**Crystals of space group C2/m: computed density, net spin moment per atom and formation energy**

Listed here are the density, net spin moment per atom and formation energy of 10 crystals of space group C2/m. All values were obtained from PBEsol calculations run in VASP 6.6.1.

| crystal | density (g/cm³) | net moment per atom (μB) | formation energy (eV/atom) |
|---|---|---|---|
| Au4Mo | 17.62 | 0.00 | 0.24 |
| Fe3CoNi8 | 9.09 | 1.24 | −0.07 |
| Fe3Ni8Pt | 10.38 | 1.18 | −0.09 |
| Li2FeSe3 | 4.90 | 0.32 | −0.68 |
| Li2FeS3 | 3.11 | 0.33 | −0.83 |
| Li2FeO3 | 4.09 | 0.33 | −1.81 |
| V2Mn2O7 | 4.05 | 0.91 | −2.12 |
| Li3Al2NiO6 | 3.91 | 0.08 | −2.34 |
| Ca2TiMn2O8 | 4.01 | 0.46 | −2.59 |
| Pr2Ta2O9 | 7.59 | 0.15 | −3.06 |

When net spin moment per atom is compared with formation energy, no clear pattern is found for these crystals. The mean net spin moment per atom is 0.83 μB for the 3 crystals that contain nickel and 0.36 μB for all others in the table.